# Films with (111) faces: calculated electron affinity, mean nearest-neighbour distance and surface energy

Using the unnamed code with r2SCAN, I obtained electron affinity, mean nearest-neighbour distance and surface energy for 8 films with (111) faces. These are listed in the table.

| crystal | crystal structure | film | electron affinity (eV) | mean nearest-neighbour distance (Å) | surface energy (J/m²) |
|---|---|---|---|---|---|
| CaF2(111) | fluorite | 15.7 Å | 0.871 | 2.347 | 0.495 |
| SrF2(111) | fluorite | 10.2 Å | 0.880 | 2.488 | 0.441 |
| Mg2C(111) | antifluorite | 15.7 Å | 1.924 | 2.346 | 0.966 |
| Cs2TeCl6(111) | Fm-3m | 12.1 Å | 3.267 | 2.802 | 0.079 |
| Cs2SnCl6(111) | Fm-3m | 12.4 Å | 3.780 | 2.720 | 0.084 |
| Cu2O(111) | Pn-3m | 12.2 Å | 4.077 | 1.833 | 0.982 |
| CdF2(111) | fluorite | 19.0 Å | 4.702 | 2.333 | 0.476 |
| PtS2(111) | Pa-3 | 10.1 Å | 6.148 | 2.387 | 0.385 |

The highest surface energy in the table belongs to Cu2O(111) (0.982 J/m²), the lowest to Cs2TeCl6(111) (0.079 J/m²). Crystals with a larger mean nearest-neighbour distance mostly have a lower surface energy. CaF2(111) and CdF2(111) are an exception. CaF2(111) has the larger mean nearest-neighbour distance (2.347 Å against 2.333 Å). Yet its surface energy is higher, at 0.495 J/m² against 0.476 J/m².